Calculated volume per atom and formation energy of crystals of space group P4/mmm

Below are 9 crystals of space group P4/mmm. Their volume per atom and formation energy were computed at the SevenNet-l3i5 level with SevenNet. One column is not a calculated result. The mean atomic mass follows from the formula of each crystal.

| crystal | volume per atom (Å³) | mean atomic mass (u) | formation energy (eV/atom) |
|---|---|---|---|
| BaSrTi2O6 | 12.7 | 42 | -3.11 |
| La2AlGaO6 | 11.5 | 47 | -2.96 |
| CaZr2PbO6 | 14.7 | 53 | -2.72 |
| HfTiPb2O6 | 13.4 | 74 | -2.41 |
| Ba2RuSnO6 | 14.1 | 59 | -1.91 |
| Ba2ZrSnSe6 | 30.4 | 96 | -1.22 |
| TaAlRu2 | 15.2 | 103 | -0.66 |
| CaW2PbS6 | 21.7 | 81 | -0.42 |
| Sn2TeSe | 30.3 | 111 | -0.33 |

The formation energy and the mean atomic mass go roughly hand in hand here. A higher formation energy generally comes with a higher mean atomic mass. An exception to the trend: Ba2RuSnO6 has a higher formation energy than HfTiPb2O6 (-1.91 eV/atom against -2.41 eV/atom), but a lower mean atomic mass (59 u against 74 u). Consider only the 5 crystals that contain oxygen. Their mean formation energy comes to -2.62 eV/atom. The remaining crystals give a mean of -0.66 eV/atom. Of all the crystals, Sn2TeSe has the highest formation energy, with -0.33 eV/atom. At the other end stands BaSrTi2O6, with -3.11 eV/atom.